Formation energy, volume per atom and density across crystals of four elements

Using PET-MAD-S 1.6 as implemented in UPET, we obtain the formation energy, volume per atom and density of 9 crystals of four elements, shown in the table.

| crystal | structure | formation energy (eV/atom) | volume per atom (Å³) | density (g/cm³) |
|---|---|---|---|---|
| AlIn3B2N6 | Cm | −0.3298 | 11.06 | 6.0 |
| Ga6SbAs3N2 | Cm | −0.1509 | 19.27 | 5.7 |
| NaLiAl2S4 | P3m1 | −1.2559 | 21.51 | 2.0 |
| BaZnAsF | P4/nmm | −2.1476 | 21.48 | 5.7 |
| InBTeF4 | F-43m | −2.1538 | 15.28 | 5.1 |
| Ti2WMoSi4 | Pmm2 | −0.2973 | 14.52 | 7.0 |
| CdGeAsP | I2_12_12_1 | −0.1521 | 23.82 | 5.1 |
| TiSi2Ge4Sn | P222_1 | 0.1791 | 24.08 | 4.4 |
| ZnAg2SnS4 | I-42m | −0.5082 | 22.95 | 4.8 |

The largest volume per atom belongs to TiSi2Ge4Sn, with 24.08 Å³. At the other end, the volume per atom of AlIn3B2N6 is smallest, with 11.06 Å³. In most cases, the crystal with the larger volume per atom has the lower density. BaZnAsF departs from this trend: its volume per atom is larger than that of InBTeF4 (21.48 Å³ against 15.28 Å³), yet its density is higher (5.7 g/cm³ against 5.1 g/cm³). InBTeF4 has the smaller volume per atom, yet BaZnAsF is denser. This follows from the mean atomic masses, 74.16 u for BaZnAsF and 47.03 u for InBTeF4: dividing mass by volume per atom gives the higher density for BaZnAsF. NaLiAl2S4 and BaZnAsF have nearly the same volume per atom (21.51 Å³ and 21.48 Å³), but their density differs clearly (2.0 g/cm³ against 5.7 g/cm³).